Band gaps of crystals that contain nitrogen

Here are 8 crystals that contain nitrogen. The columns show band gaps. These are calculated values. The method is r2SCAN0, and the program is VASP 6.6.1. Before these calculations, the structures were relaxed. The method for that step was PBEsol. The mean atomic mass is not a calculated result. It follows from the formula.

| crystal | mean atomic mass (u) | band gap (eV) |
|---|---|---|
| AlN (wurtzite) | 20.5 | 6.643 |
| ScAlN2 (P3m1) | 25.0 | 5.641 |
| Sc3InN4 (Cmmm) | 38.2 | 2.869 |
| InAlN2 (P3m1) | 42.5 | 3.072 |
| ScInN2 (R3m) | 46.9 | 3.256 |
| AlIn4BN6 (P3m1) | 48.4 | 2.029 |
| GaIn3N4 (P-43m) | 58.8 | 1.927 |
| PtAsN (P2_13) | 94.7 | 2.236 |

The mean atomic mass and the band gap tend to move in opposite directions. A higher mean atomic mass usually comes with a smaller band gap. Not every pair fits. ScInN2 has the higher mean atomic mass, 46.9 u compared with 38.2 u for Sc3InN4. Its band gap, 3.256 eV, is larger than the 2.869 eV of Sc3InN4. AlN has the largest band gap in the table, at 6.643 eV. GaIn3N4 has the smallest, at 1.927 eV.